For 11 crystals of three elements, the mean nearest-neighbour distance, shear modulus and elastic constant C12 were calculated with r2SCAN in the unnamed code. The results follow.

| crystal | structure | mean nearest-neighbour distance (Å) | shear modulus (GPa) | C12 (GPa) |
|---|---|---|---|---|
| TaV2N3 | R32 | 2.1004 | 254.0 | 210.94 |
| V6CoRh | Pm-3 | 2.3823 | 116.3 | 126.26 |
| Nb6CoRh | Pm-3 | 2.6138 | 90.6 | 116.12 |
| ZrCoP2 | P4/nmm | 2.4260 | 90.1 | 101.47 |
| VFeSb | half-Heusler | 2.4907 | 68.5 | 105.38 |
| NbPO5 | P4/nmm | 1.5940 | 60.9 | 68.06 |
| Ga3InP4 | P3m1 | 2.3840 | 48.8 | 50.36 |
| BaHfS3 | cubic perovskite | 2.7038 | 47.0 | 39.56 |
| KNiF3 | cubic perovskite | 2.1702 | 45.9 | 49.28 |
| LaPtBi | half-Heusler | 3.0044 | 34.8 | 52.73 |
| La3Te2S | I4/mmm | 2.9998 | 29.4 | 61.90 |

Where the shear modulus is higher, the elastic constant C12 is mostly higher too. The trend does not hold for BaHfS3 against La3Te2S. Although BaHfS3 has a higher shear modulus, 47.0 GPa compared with 29.4 GPa, its elastic constant C12 of 39.56 GPa is lower than the 61.90 GPa of La3Te2S. At the two ends of the range in shear modulus stand TaV2N3, with 254.0 GPa, and La3Te2S, with 29.4 GPa. Crystals that contain vanadium, 3 in number, show a mean shear modulus of 146.3 GPa, while the others show 55.9 GPa.